**Calculated values: lattice parameter b, density and lattice parameter a of crystals of space group Cmcm that contain boron**

Listed below are the lattice parameter b, density and lattice parameter a of 6 crystals of space group Cmcm that contain boron. All values were calculated with PBEsol in CP2K.

```
crystal   b (Å)  density (g/cm³)  a (Å)
NiB      7.3130             7.33  2.900
CrB      7.7803             6.39  2.898
WB       8.4308            15.76  3.153
MoB      8.4901             8.63  3.145
TaB      8.6517            14.34  3.264
NbB      8.7332             7.58  3.290
```

NbB has the largest lattice parameter b in the table (8.7332 Å), and NiB has the smallest lattice parameter b (7.3130 Å). A larger lattice parameter a mostly goes with a larger lattice parameter b. NiB runs against this tendency: its lattice parameter a is larger than that of CrB (2.900 Å vs. 2.898 Å), but its lattice parameter b is smaller (7.3130 Å vs. 7.7803 Å).